## A table of ionisation energy and band gap for films with (11-20) faces

For each of 6 films with (11-20) faces, the table shows the ionisation energy and band gap. These are calculated values (revPBE, SIESTA 5.4.2). The geometries used here had been relaxed with PBE first.

```
crystal           crystal structure    film  ionisation energy (eV)  band gap (eV)
BaCaGa4P4(11-20)              P-3m1   3.9 Å                     2.9            0.8
LiTaO3(11-20)                   R3c  10.4 Å                     6.4            3.5
Al3GaPN3(11-20)                P3m1   6.6 Å                     4.8            1.3
YScInN3(11-20)                 P3m1   5.0 Å                     3.1            0.5
BaCd2BiSb(11-20)               P3m1   9.9 Å                     3.4            0.6
LaLuO3(11-20)                  P3m1   3.8 Å                     4.1            3.4
```

Of all entries, LiTaO3(11-20) has the largest band gap (3.5 eV) and YScInN3(11-20) the smallest band gap (0.5 eV). There is a clear tendency here. Where the ionisation energy is higher, the band gap is usually larger too. The tendency does not hold for Al3GaPN3(11-20) and LaLuO3(11-20). With 4.8 eV, Al3GaPN3(11-20) has a higher ionisation energy than LaLuO3(11-20) (4.1 eV), while its band gap, 1.3 eV, is smaller than that of LaLuO3(11-20) (3.4 eV).